Calculations with VASP 6.6.1 at the PBE level yielded the density of states near the Fermi level and work function reported below for 8 films with (110) faces.

| crystal | crystal structure | film | DOS within 0.2 eV of the Fermi level (states/eV per atom) | work function (eV) |
|---|---|---|---|---|
| InTe(110) | rock salt | 11.1 Å | 0.5 | 4.39 |
| Al2CuRu(110) | Cmme | 8.7 Å | 0.5 | 4.64 |
| TiFeCo2(110) | – | 8 Å, Ti at the surface | 0.7 | 4.24 |
| Mg3ScCd2(110) | – | 8 Å, Sc at the surface | 0.8 | 3.43 |
| FePd3(110) | Pmmm | 6.7 Å | 1.0 | 4.96 |
| ZrCrRu2(110) | P4/mmm | 8.9 Å | 1.3 | 4.19 |
| NiRu3(110) | Cmc2_1 | 9.0 Å | 1.5 | 4.77 |
| Ni(110) | fcc | 6.2 Å | 1.8 | 4.53 |

The data do not reveal a clear dependence of the density of states near the Fermi level on the work function. With work functions of 4.24 eV and 4.19 eV, TiFeCo2(110) and ZrCrRu2(110) are nearly alike in this respect, whereas their densities of states near the Fermi level, 0.7 states/eV per atom and 1.3 states/eV per atom, are clearly not.